Each row holds one of 12 crystals that contain mercury. The columns give the band gap and volume per atom, calculated with LDA in ABINIT 10.8.3.

\begin{tabular}{lrrr}
\hline
crystal & structure & band gap (eV) & volume per atom (Å³) \\
\hline
BaHg & CsCl type & 0.00 & 32.8 \\
Ba2SrHg3 & P-3m1 & 0.00 & 31.4 \\
BaSr2Hg3 & P-3m1 & 0.00 & 30.0 \\
SrHg & CsCl type & 0.00 & 28.6 \\
HgCdSe2 & R3m & 0.00 & 27.5 \\
Cd2HgTeS2 & P3m1 & 0.00 & 26.9 \\
Cd2HgS3 & P3m1 & 0.26 & 24.1 \\
Mg2HgS3 & P3m1 & 1.02 & 22.8 \\
BaHgO2 & R-3m & 2.48 & 22.5 \\
HgPbO2 & R-3m & 0.95 & 19.5 \\
SrHgO2 & R-3m & 2.51 & 19.0 \\
Be2HgS3 & P3m1 & 1.11 & 16.9 \\
\hline
\end{tabular}

As a rule, a larger band gap comes with a smaller volume per atom. The trend is clear but not strict. Against the trend, the volume per atom of Mg2HgS3 is larger than that of HgPbO2, at 22.8 Å³ against 19.5 Å³. This holds although the band gap of Mg2HgS3 is larger, at 1.02 eV against 0.95 eV.